## Crystals of two elements: calculated transverse speed of sound and linear thermal expansion coefficient at 300 K

We calculated the transverse speed of sound and linear thermal expansion coefficient at 300 K of 9 crystals of two elements with PBEsol, using VASP 6.6.1, and collect the results in the table below.

```
crystal	structure	transverse speed of sound (km/s)	linear thermal expansion at 300 K (×10⁻⁶/K)
NbH2	fluorite	3.49	4.28
NbW2	I4/mmm	2.80	4.69
In2S3	R-3c	2.25	9.07
ZrS2	Fd-3m	2.73	10.44
BaPt2	cubic Laves	1.86	11.23
Pt3Sn	Cu3Au type	1.96	11.56
Cd3Pd2	P-3m1	1.60	13.69
CaGa	Cmcm	2.74	14.75
BaPd	Cmcm	1.46	15.88
```

The transverse speed of sound and the linear thermal expansion coefficient at 300 K are inversely correlated: where the transverse speed of sound is higher, the linear thermal expansion coefficient at 300 K is usually smaller. Comparing CaGa and BaPt2 shows a deviation from this behaviour, since CaGa combines a higher transverse speed of sound (2.74 km/s against 1.86 km/s) with a linear thermal expansion coefficient at 300 K that is larger (14.75 ×10⁻⁶/K against 11.23 ×10⁻⁶/K).